I ran AM05 calculations in SIESTA 5.4.2 for 7 crystals that contain aluminium, and the table gives the formation energy, Young's modulus and elastic constant C11 that came out of them.

<table>
<tr><th>crystal</th><th>formation energy (eV/atom)</th><th>Young's modulus (GPa)</th><th>C11 (GPa)</th></tr>
<tr><td>AlSb (wurtzite)</td><td>-0.10</td><td>74</td><td>96.3</td></tr>
<tr><td>LiAlSn (half-Heusler)</td><td>-0.14</td><td>83</td><td>81.0</td></tr>
<tr><td>LiAlSi (half-Heusler)</td><td>-0.16</td><td>131</td><td>132.0</td></tr>
<tr><td>AlB3P4 (P-43m)</td><td>-0.23</td><td>245</td><td>243.1</td></tr>
<tr><td>LiAlGe (half-Heusler)</td><td>-0.25</td><td>124</td><td>122.8</td></tr>
<tr><td>AlNi (R-3m)</td><td>-0.42</td><td>185</td><td>252.8</td></tr>
<tr><td>LiAl5S8 (F-43m)</td><td>-1.11</td><td>101</td><td>107.5</td></tr>
</table>

I find the highest elastic constant C11 for AlNi, 252.8 GPa, and the lowest for LiAlSn, 81.0 GPa. A higher elastic constant C11 usually goes with a higher Young's modulus here. Compare AlSb with LiAlSn. Although AlSb has the higher elastic constant C11, 96.3 GPa against 81.0 GPa, its Young's modulus of 74 GPa is lower than that of LiAlSn, 83 GPa.